The formation energy, mean nearest-neighbour distance and density of 19 crystals of space group Imm2 are listed in the table below. All values were calculated with PET-OMat-S in UPET.

```
crystal       formation energy (eV/atom)  mean nearest-neighbour distance (Å)  density (g/cm³)
CoNi2Pt2                         -0.0391                               2.4798             14.5
Lu3NiPt2Bi3                      -0.8530                               2.8079             12.4
Hf3VN4                           -1.5310                               2.1943             12.1
FeCoPd                            0.0394                               2.4938             10.2
Hf2TiNb2C2N3                     -1.2053                               2.2129              9.7
VMoN2                            -0.8701                               2.1233              7.7
SnPb4Te4Se                       -0.4103                               3.1746              7.5
Cd2WC2                            0.9608                               2.1688              7.5
V4Co4N                           -0.1706                               2.0305              7.5
V4Mn4N                           -0.2864                               2.0478              7.1
YGaInN3                          -0.4581                               2.2332              6.9
Ga2MoB2                           0.1703                               2.0396              6.7
GaSbTe2Se                        -0.1039                               2.9543              6.2
Y2Sc2GaIn2N7                     -0.9325                               2.2777              6.2
YScInN3                          -1.1260                               2.3104              6.1
NbCd2C2                           0.8284                               2.2061              6.0
YAlGaN3                          -0.8642                               2.1002              5.6
AlGa2InAsP3                      -0.3763                               2.4226              4.1
B3P2N                            -0.3811                               1.7261              3.1
```

When the crystals are compared by formation energy, no consistent pattern in the density emerges. For the remaining crystals the mean formation energy is 0.0240 eV/atom, whereas for the 10 crystals that contain nitrogen it is -0.7825 eV/atom. The synthesizability of these crystals is not addressed by calculations of this kind, and some are known only on paper.